**Gap between filled and empty levels and maximum atomic spin moment across tin-doped crystals that contain oxygen**

The numbers below are calculated, not measured. They give gap between filled and empty levels and maximum atomic spin moment for 8 tin-doped crystals that contain oxygen, from PBEsol runs in GPAW.

\begin{tabular}{lrrrr}
\hline
crystal & crystal structure & defect & gap between filled and empty levels (eV) & max. spin moment of an atom (μB) \\
\hline
Sc2AlInO6 & R3 & Sn-doped, cell of 40 atoms & 0.000 & 0.2 \\
Al2SiO5 & Pnma & Sn-doped, cell of 32 atoms & 0.240 & 0.2 \\
Al3InO6 & R3 & Sn-doped, cell of 40 atoms & 0.000 & 0.2 \\
LaVO4 & P2\_1/c & Sn-doped, cell of 24 atoms & 0.361 & 0.3 \\
NiAs2O4 & P4\_2/mbc & Sn-doped, cell of 28 atoms & 0.000 & 1.6 \\
Ni2SiO4 & spinel & Sn-doped, cell of 28 atoms & 0.353 & 1.6 \\
AlFeBi2O6 & R3 & Sn-doped, cell of 40 atoms & 0.050 & 3.8 \\
FePO4 & P2\_1/c & Sn-doped, cell of 24 atoms & 0.000 & 3.8 \\
\hline
\end{tabular}

In this set, gap between filled and empty levels and maximum atomic spin moment look unrelated.